# Mean nearest-neighbour distance, minimum direct gap and density in crystals of two elements

This table covers 10 crystals of two elements. Its columns hold the mean nearest-neighbour distance, minimum direct gap and density, which we obtain from vdW-DF-cx calculations in SIESTA 5.4.2. The formula fixes the mean atomic mass, so no calculation enters it.

| crystal | mean nearest-neighbour distance (Å) | mean atomic mass (u) | minimum direct gap (eV) | density (g/cm³) |
|---|---|---|---|---|
| GaSe (R3m) | 2.4798 | 74 | 0.8 | 4.9 |
| La2O3 (P-3m1) | 2.4330 | 65 | 3.9 | 6.7 |
| GaP (zinc blende) | 2.3827 | 50 | 1.7 | 4.0 |
| ZrO2 (P4_2/nmc) | 2.0859 | 41 | 4.0 | 6.1 |
| Li2O (antifluorite) | 2.0353 | 10 | 4.9 | 1.9 |
| PtO2 (Pnnm) | 2.0117 | 76 | 1.0 | 11.8 |
| GaN (wurtzite) | 1.9622 | 42 | 1.8 | 6.0 |
| TiO2 (P4_2/nmc) | 1.8982 | 27 | 2.4 | 4.5 |
| BaO2 (I4/mmm) | 1.8966 | 56 | 2.3 | 5.7 |
| AlF3 (ReO3 type) | 1.8175 | 21 | 8.3 | 2.9 |

On the whole, the crystals with the higher mean atomic mass also have the higher density. Compare GaSe and ZrO2. The mean atomic mass of GaSe is higher, 74 u against 41 u, but its density is lower: 4.9 g/cm³ against 6.1 g/cm³.

We see that GaSe is less dense than ZrO2 despite its heavier atoms. Each atom of GaSe takes up 25.227 Å³, while each atom of ZrO2 takes up 11.219 Å³. Because density is mass per atom divided by volume per atom, the larger volume decides the outcome. The density ranges from 1.9 g/cm³ for Li2O to 11.8 g/cm³ for PtO2.